# Volume per atom, density and lattice parameter b in a set of crystals of space group P2 that contain oxygen

For 9 crystals of space group P2 that contain oxygen, the volume per atom, density and lattice parameter b were obtained from PET-OMat-S calculations carried out with UPET, and the results are collected in the following table. Calculations of this kind do not show whether all of these crystals can be made, and some of them exist only on paper.

| crystal | volume per atom (Å³) | density (g/cm³) | b (Å) |
|---|---|---|---|
| MgZnMo2O8 | 11.29 | 5.02 | 5.77 |
| GeSn3O8 | 11.64 | 6.62 | 5.73 |
| VSn3O8 | 11.83 | 6.26 | 5.75 |
| Hf2TiSiO8 | 12.12 | 6.41 | 5.42 |
| Na6WGeO8 | 12.37 | 4.38 | 6.70 |
| Na6WSnO8 | 12.81 | 4.61 | 6.70 |
| HfNbV2O8 | 12.87 | 5.39 | 5.52 |
| HfV2WO8 | 12.96 | 6.32 | 5.58 |
| LaYNb2O8 | 13.38 | 5.60 | 5.65 |

Of all the entries, GeSn3O8 shows the highest density (6.62 g/cm³) and Na6WGeO8 the lowest (4.38 g/cm³). As a rule, those crystals whose lattice parameter b is larger have a density that is lower. Not every crystal fits. GeSn3O8 has a larger lattice parameter b than HfNbV2O8 (5.73 Å against 5.52 Å), but a higher density (6.62 g/cm³ against 5.39 g/cm³). Those 3 crystals in the table that contain tungsten average 5.10 g/cm³ in density, while the others average 5.88 g/cm³. A similar lattice parameter b does not imply a similar density: MgZnMo2O8 and VSn3O8 have lattice parameters b of 5.77 Å and 5.75 Å but densities of 5.02 g/cm³ and 6.26 g/cm³.